### Mean nearest-neighbour distance, work function and surface energy for a set of films with (11-20) faces that contain aluminium

The following table gathers 18 films with (11-20) faces that contain aluminium, together with their mean nearest-neighbour distance, work function and surface energy as calculated at the r2SCAN level in the unnamed plane-wave code.

| crystal | crystal structure | film | mean nearest-neighbour distance (Å) | work function (eV) | surface energy (J/m²) |
|---|---|---|---|---|---|
| AlNi(11-20) | R-3m | 6.8 Å | 2.432 | 4.37 | 1.9 |
| AlInSbN(11-20) | P3m1 | 9.7 Å | 2.109 | 4.57 | 0.2 |
| Al3Ni2(11-20) | P-3m1 | 8.0 Å | 2.397 | 4.80 | 1.9 |
| MgAl(11-20) | R-3m | 9.2 Å | 2.861 | 3.55 | 0.7 |
| Al6Cu3Ir(11-20) | P3m1 | 6.2 Å | 2.460 | 4.64 | 1.5 |
| TiTaAlC(11-20) | P-3m1 | 4.6 Å | 2.231 | 3.82 | 2.7 |
| TiNbAlC(11-20) | P-6m2 | 7.6 Å | 2.246 | 3.38 | 2.7 |
| SrAlGe(11-20) | P-6m2 | 10.7 Å | 2.776 | 3.72 | 0.9 |
| AlBSb2(11-20) | R3m | 6.1 Å | 2.253 | 4.10 | 0.5 |
| Al2In2CoAu(11-20) | R-3m | 6.3 Å | 2.487 | 4.41 | 1.1 |
| Ta2AlC(11-20) | P6_3/mmc | 6.1 Å | 2.238 | 3.76 | 2.9 |
| Ti3Al2Mo(11-20) | P-3m1 | 8.9 Å | 2.674 | 4.61 | 2.3 |
| TiAl4(11-20) | R-3m | 7.3 Å | 2.732 | 3.78 | 1.3 |
| ThAl2(11-20) | P6/mmm | 6.6 Å | 2.797 | 4.11 | 1.6 |
| ThLuAl6(11-20) | P-6m2 | 9.4 Å | 2.797 | 3.77 | 1.4 |
| Al3Ag(11-20) | P-6m2 | 13.0 Å | 2.754 | 4.28 | 1.0 |
| TiAl2W3C2(11-20) | P3m1 | 7.5 Å | 2.214 | 3.96 | 2.7 |
| Ti2AlN(11-20) | P6_3/mmc | 4.5 Å | 2.168 | 3.70 | 2.3 |

A plot of the work function against the surface energy would show the points scattered without a clear trend.